The following table collects calculated lattice parameter a, formation energy and density for 6 crystals with the half-Heusler structure that contain silicon. We obtain them with revTPSS in VASP 6.6.1.

| crystal | a (Å) | formation energy (eV/atom) | density (g/cm³) |
|---|---|---|---|
| TiPtSi | 5.8475 | -0.889 | 9.0 |
| ZrPtSi | 6.0798 | -0.988 | 9.3 |
| PdPtSi | 5.6644 | -0.665 | 12.0 |
| HfPtSi | 6.0384 | -0.968 | 12.1 |
| PtRhSi | 5.6057 | -0.783 | 12.3 |
| PtIrSi | 5.6194 | -0.654 | 15.5 |

Crystals with a higher formation energy mostly have a smaller lattice parameter a. The tendency does not hold for PdPtSi and PtRhSi. Although PdPtSi has a higher formation energy (-0.665 eV/atom against -0.783 eV/atom), its lattice parameter a is larger than that of PtRhSi (5.6644 Å against 5.6057 Å). The smallest lattice parameter a belongs to PtRhSi (5.6057 Å), the largest lattice parameter a to ZrPtSi (6.0798 Å).